Listed: band gap and electron affinity of 12 films that contain phosphorus, computed with HSE06@PBE in GPAW 26.7.0. The crystal structures had been relaxed with a different method, LDA, before these calculations.

```
crystal         crystal structure                   film  band gap (eV)  electron affinity (eV)
Ga2AsP(11-20)                 R3m                  5.8 Å          0.803                    4.73
B3PN2(100)                   Imm2                  4.1 Å          0.810                    5.64
Ga3AsP2(11-20)               P3m1                  5.8 Å          0.843                    4.78
GaBP2(11-20)                  R3m                  5.2 Å          0.921                    3.64
BP(110)                         –  8 Å, P at the surface          1.290                    4.79
GaAlP2(100)                 P-4m2                  9.6 Å          1.609                    4.36
NaSnP(11-20)               P6_3mc                  7.7 Å          1.646                    2.36
InP(10-10)               wurtzite                  7.1 Å          1.931                    3.59
GaIn2P3(100)                 Imm2                  8.0 Å          1.952                    3.70
In3AsP2(100)                 Imm2                  4.2 Å          2.264                    3.37
Al2AsP(11-20)                P3m1                  9.8 Å          2.368                    3.61
Al3As2P(100)                I-4m2                  3.9 Å          2.703                    3.46
```

A tendency is seen: as the electron affinity rises, the band gap mostly falls. Compare Al2AsP(11-20) (electron affinity 3.61 eV, band gap 2.368 eV) with NaSnP(11-20) (electron affinity 2.36 eV, band gap 1.646 eV). Al2AsP(11-20) has the larger electron affinity, yet the larger band gap.